Table of band gap and lattice parameter a for crystals with the wurtzite structure

The data cover 13 crystals with the wurtzite structure. Their band gap and lattice parameter a were computed in VASP at the optB88-vdW level.

| crystal | band gap (eV) | a (Å) |
|---|---|---|
| PtGe | 0.00 | 3.192 |
| InP | 0.37 | 4.199 |
| InAs | 0.00 | 4.357 |
| LiI | 4.39 | 4.520 |
| GaN | 1.76 | 3.211 |
| InN | 0.00 | 3.573 |
| VN | 0.00 | 3.005 |
| GeSn | 0.00 | 4.368 |
| CdS | 0.99 | 4.185 |
| LiCl | 5.93 | 3.895 |
| GeC | 2.36 | 3.271 |
| ZnS | 2.02 | 3.834 |
| BeO | 7.74 | 2.707 |

Among these crystals, the lattice parameter a is largest for LiI (4.520 Å). It is smallest for BeO (2.707 Å). In this table, the band gap does not follow the lattice parameter a in any clear way.

In the series InN 3.573 Å, InP 4.199 Å, InAs 4.357 Å, only one element changes, moving down its group. The lattice parameter a increases every time. Split the table by whether the crystals contain nitrogen. The 3 that do have a mean lattice parameter a of 3.263 Å. The others average 3.853 Å.